**Bulk modulus and lattice parameter a computed for crystals of space group Pmm2 that contain phosphorus**

The bulk modulus and lattice parameter a of 9 crystals of space group Pmm2 that contain phosphorus are given in the table. All of them were obtained from calculations with PET-OMat-S in UPET 0.3.1.

| crystal | bulk modulus (GPa) | a (Å) |
|---|---|---|
| TaGaCd2P4 | 62 | 4.019 |
| Al4Bi2SbP | 49 | 4.343 |
| AlGa5As3P3 | 68 | 3.979 |
| Ga4SbAs2P | 57 | 4.107 |
| Al4SbAs2P | 65 | 4.096 |
| In4SbAs2P | 46 | 4.414 |
| B3AsP2 | 141 | 3.282 |
| Na4Cr4As3P | 42 | 4.102 |
| AlGa3SbP3 | 66 | 4.010 |

The lattice parameter a is largest for In4SbAs2P (4.414 Å) and smallest for B3AsP2 (3.282 Å). The lattice parameter a and the bulk modulus mostly move in opposite directions here, with a larger lattice parameter a usually meaning a lower bulk modulus. An example that does not fit is Al4Bi2SbP, whose lattice parameter a of 4.343 Å is larger than the 4.102 Å of Na4Cr4As3P, while its bulk modulus, at 49 GPa, is higher than the 42 GPa of Na4Cr4As3P. If you separate out the 5 crystals that contain antimony, their mean lattice parameter a is 4.194 Å, compared with 3.846 Å for the rest.